## Calculated elastic constant C13, elastic constant C11 and elastic constant C33 of crystals of space group P3m1

The following values are calculated, not measured: elastic constant C13, elastic constant C11 and elastic constant C33 for 8 crystals of space group P3m1, obtained with PET-OMat-S in UPET. Note that the mean atomic mass column comes from the chemical formula, not from the calculations.

| crystal | C13 (GPa) | C11 (GPa) | mean atomic mass (u) | C33 (GPa) |
|---|---|---|---|---|
| BSbP2 | -6 | 139.6 | 48.63 | 60.23 |
| InAuTe2 | 14 | 61.2 | 141.75 | 52.59 |
| Ge3Pb | 25 | 74.3 | 106.27 | 88.95 |
| ZnBeTeSe | 25 | 99.5 | 70.24 | 123.87 |
| CuAuI2 | 28 | 44.7 | 128.58 | 67.15 |
| MnCoNi2 | 52 | 296.9 | 57.81 | 287.07 |
| CuIrSbAs | 69 | 128.2 | 113.11 | 165.13 |
| Ti3V5C4 | 104 | 183.9 | 37.20 | 277.48 |

As a rule, though not without exceptions, a higher elastic constant C13 goes together with a higher elastic constant C33 in this table. Compare CuAuI2 with ZnBeTeSe. The elastic constant C13 is 28 GPa for CuAuI2 and 25 GPa for ZnBeTeSe, so it is higher for CuAuI2, yet the elastic constant C33 of CuAuI2, 67.15 GPa, is lower than the 123.87 GPa of ZnBeTeSe. Of the crystals listed, MnCoNi2 has the highest elastic constant C33, at 287.07 GPa, while InAuTe2 has the lowest, at 52.59 GPa.